### Crystals that contain indium and their maximum atomic spin moment and volume per atom

We calculated the maximum atomic spin moment and volume per atom of 7 crystals that contain indium with r2SCAN+rVV10, using the unnamed plane-wave code, and the results are listed below.

| crystal | structure | max. spin moment of an atom (μB) | volume per atom (Å³) |
|---|---|---|---|
| InMoO4 | Cmmm | 0.622 | 11.9 |
| Li2TmIn | Heusler | 1.542 | 20.2 |
| TmInAg2 | Heusler | 1.562 | 20.6 |
| In2NiF4 | I4/mmm | 1.716 | 16.0 |
| AlIn2Fe3Co6 | Immm | 3.039 | 12.4 |
| InFeCo2 | Heusler | 3.054 | 13.0 |
| In2FeF4 | I4/mmm | 3.472 | 16.3 |

We do not see any clear link between maximum atomic spin moment and volume per atom for these crystals. The largest maximum atomic spin moment in the table belongs to In2FeF4 (3.472 μB). The smallest maximum atomic spin moment belongs to InMoO4 (0.622 μB). The mean maximum atomic spin moment is 3.188 μB for the 3 crystals that contain iron and 1.361 μB for all others.